Calculations with PBE+U in VASP gave the formation energy and net spin moment per atom of the 12 crystals that contain boron listed here.

```
crystal             formation energy (eV/atom)  net moment per atom (μB)
FeBF5 (P4/n)                            −2.940                      0.00
Li3FeB3O7 (P-1)                         −2.554                      0.00
GdCrB3C (Pbam)                          −0.406                      0.00
Li2FeBO4 (Pc)                           −2.329                      0.00
KMnBO3 (P6_3/mmc)                       −2.373                      0.00
CrB2O4F (P3_2)                          −2.575                      0.12
SrCrB2O6 (P-1)                          −2.760                      0.20
Ca2MnB6O12 (R-3)                        −2.918                      0.24
Na3CrB2O6 (P2_1/c)                      −2.451                      0.25
LaCr3B4O12 (R32)                        −2.847                      0.45
GdPd4B4 (P4_2/nmc)                      −0.285                      0.80
GdIr3B4 (P6_3/m)                        −0.453                      0.88
```

No clear relation between net spin moment per atom and formation energy was seen in this table. Of the entries, 3 contain gadolinium. Their mean formation energy was −0.381 eV/atom, compared with −2.639 eV/atom for the others. The highest formation energy was found for GdPd4B4, at −0.285 eV/atom. The lowest formation energy belonged to FeBF5, at −2.940 eV/atom.